The table gives calculated values of the volume per atom and density for 12 crystals of two elements. The calculations were done in VASP with PBE. It should be said that the mean atomic mass is taken from the formula and not from the calculations.

\begin{tabular}{lrrrr}
\hline
crystal & structure & volume per atom (Å³) & density (g/cm³) & mean atomic mass (u) \\
\hline
HfPd & CsCl type & 18.36 & 12.9 & 142.46 \\
Hf3Be & I4/mmm & 19.00 & 11.9 & 136.12 \\
Pb4As & Im-3m & 35.03 & 8.6 & 180.74 \\
ScPb & P-1 & 25.49 & 8.2 & 126.08 \\
OsH6 & Fm-3m & 6.58 & 7.1 & 28.04 \\
InB3 & Cu3Au type & 11.44 & 5.3 & 36.81 \\
GaP & NiAs type & 17.35 & 4.8 & 50.35 \\
Cd3Cl2 & F-43m & 32.34 & 4.2 & 81.63 \\
Ti5Si & P4/mmm & 19.12 & 3.9 & 44.57 \\
SiSe3 & P6\_3/m & 31.60 & 3.5 & 66.25 \\
Mg2C3 & Fmm2 & 11.10 & 2.5 & 16.93 \\
Si7B & P-4m2 & 18.39 & 2.3 & 25.93 \\
\hline
\end{tabular}

Crystals with a higher density mostly have a higher mean atomic mass as well, although this is a tendency and not a strict rule. An exception is OsH6: its density is higher than that of SiSe3 (7.1 g/cm³ against 3.5 g/cm³), yet its mean atomic mass is lower (28.04 u against 66.25 u).

Although the atoms of SiSe3 are heavier, it is the less dense of the two because they take up more room, with a volume per atom of 31.60 Å³ compared with 6.58 Å³ for OsH6. Density is the mean atomic mass divided by the volume per atom, so the larger volume explains the result. Another case that does not fit is the comparison of InB3 with Cd3Cl2. Here InB3 reaches a higher density of 5.3 g/cm³, compared with 4.2 g/cm³ for Cd3Cl2, and yet its mean atomic mass of 36.81 u is lower than the 81.63 u of Cd3Cl2. Cd3Cl2 is less dense than InB3 even though its atoms are heavier on average. This follows from the extra room its atoms take up, 32.34 Å³ per atom against 11.44 Å³, since density is mean atomic mass over volume per atom.

PBE usually gives volumes slightly larger than measured ones, and so densities that are slightly too low.